Exercise: distance to the site's neighbours, change in volume per atom and maximum gap near the Fermi level across point defects in crystals that contain nitrogen

Using Quantum ESPRESSO 7.5 with PBE, distance to the site's neighbours, change in volume per atom and maximum gap near the Fermi level were computed for 13 point defects in crystals that contain nitrogen, and these values make up the table below.

| crystal | crystal structure | defect | mean distance to neighbours (Å) | change in volume (%) | max. gap near the Fermi level (eV) |
|---|---|---|---|---|---|
| Y2Sc2Al3N7 | R-3m | 4.76% O | 2.2905 | 0.22 | 0.46 |
| Y2ScInN4 | Pmmm | C-doped, cell of 32 atoms | 2.3969 | 0.74 | 0.48 |
| Al2PN | P3m1 | Pb-doped, cell of 36 atoms | 2.5845 | 3.34 | 0.60 |
| Si2GeN4 | Pm | 25% Sb | 2.0869 | 7.98 | 0.73 |
| YScInN3 | C2/m | 25% Ge | 2.3060 | -0.47 | 0.98 |
| GaN | zinc blende | Se-doped, cell of 32 atoms | 2.3901 | 5.75 | 1.11 |
| Li4ZnH3N3 | Imm2 | In-doped, cell of 44 atoms | 2.2395 | 6.13 | 1.54 |
| BC2N | P222_1 | 12.5% S | 1.8003 | 5.24 | 1.57 |
| Ge2SiN4 | P2_1/m | 6.25% O | 1.9244 | 1.69 | 1.90 |
| GaAlN2 | P3m1 | In-doped, cell of 36 atoms | 2.1171 | 1.87 | 2.42 |
| Si3Ge3N8 | P-6 | 6.25% O | 1.9452 | 1.86 | 2.45 |
| AlN | zinc blende | Ge-doped, cell of 54 atoms | 1.9032 | 0.22 | 3.22 |
| Si3N4 | P6_3/m | O-doped, cell of 42 atoms | 1.8166 | 0.48 | 4.03 |

Within this table, maximum gap near the Fermi level and change in volume per atom show no clear relation.